### Crystals that contain germanium, volume per atom, density and band gap

The table lists volume per atom, density and band gap for 10 crystals that contain germanium, calculated with PBE in ABINIT 10.8.3. Mean atomic masses are taken from the formulas, not from the calculations.

| crystal | structure | volume per atom (Å³) | density (g/cm³) | band gap (eV) | mean atomic mass (u) |
|---|---|---|---|---|---|
| Zr2SiGeO8 | Cmm2 | 10.883 | 5.23 | 2.5 | 34.3 |
| KAlGeO4 | P6_3 | 15.913 | 3.02 | 3.8 | 29.0 |
| Ti2PdPtSiGe | P-4m2 | 17.403 | 7.92 | 0.8 | 83.0 |
| CaGaGeH | P3m1 | 17.915 | 4.25 | 0.5 | 45.9 |
| GeS | rock salt | 20.071 | 4.33 | 0.0 | 52.3 |
| Si7Ge | P-43m | 20.801 | 2.69 | 0.4 | 33.7 |
| SiGe2 | P3m1 | 22.565 | 4.25 | 0.4 | 57.8 |
| SiGe3 | P3m1 | 22.907 | 4.46 | 0.0 | 61.5 |
| YCd2Ge2 | P-3m1 | 23.692 | 6.43 | 0.0 | 91.8 |
| GeBi2Te2Se2 | I-4m2 | 30.671 | 6.99 | 0.0 | 129.1 |

Band gap and volume per atom tend to move in opposite directions: where band gap is larger, volume per atom is mostly smaller. Against the tendency: band gap 0.4 eV for SiGe2 and 0.0 eV for GeS, volume per atom 22.565 Å³ and 20.071 Å³. The volume per atom of SiGe2 is thus larger despite its larger band gap. Measured volumes are usually slightly smaller than those from PBE, so the densities here are likely slightly too low.